Set: 12 point defects in crystals that contain mercury. Quantities: distance to the site's neighbours, substitution energy and change in volume per atom. Source: PET-OMAD-S calculations in UPET 0.3.1.

```
crystal	crystal structure	defect	mean distance to neighbours (Å)	substitution energy (eV)	change in volume (%)
Hg2TeS	R3m	Se-doped, cell of 28 atoms	2.651	-0.26	-1.526
Cu2HgSnS4	I-42m	Au-doped, cell of 32 atoms	2.451	0.58	-1.022
Hg4Te3Se	P-43m	As-doped, cell of 32 atoms	2.564	0.89	-0.493
ZnHg2Te3	Cm	Sb-doped, cell of 24 atoms	2.646	0.92	-0.415
SrHg	CsCl type	Ga-doped, cell of 32 atoms	3.366	0.47	-0.336
HgZnTe2	I-42d	Sb-doped, cell of 32 atoms	2.635	0.92	-0.221
HgPd	P4/mmm	Cd-doped, cell of 32 atoms	2.882	-0.36	-0.172
Cu2HgSiTe4	I-42m	Ga-doped, cell of 32 atoms	2.619	-0.69	0.338
Ba2CuHgO4	P4/mmm	Cs-doped, cell of 32 atoms	3.008	3.20	0.347
MgHgS2	Cm	Cd-doped, cell of 32 atoms	2.520	1.58	0.628
Cu10Hg2Sb4S13	I-42m	Ca-doped, cell of 29 atoms	2.736	-2.97	1.720
HgReO3	cubic perovskite	In-doped, cell of 40 atoms	2.096	-0.02	2.336
```

The change in volume per atom and the substitution energy show no clear relation in this table. Group 1: the 5 crystals that contain tellurium, mean change in volume per atom -0.463 %. Group 2: all others, mean change in volume per atom 0.500 %.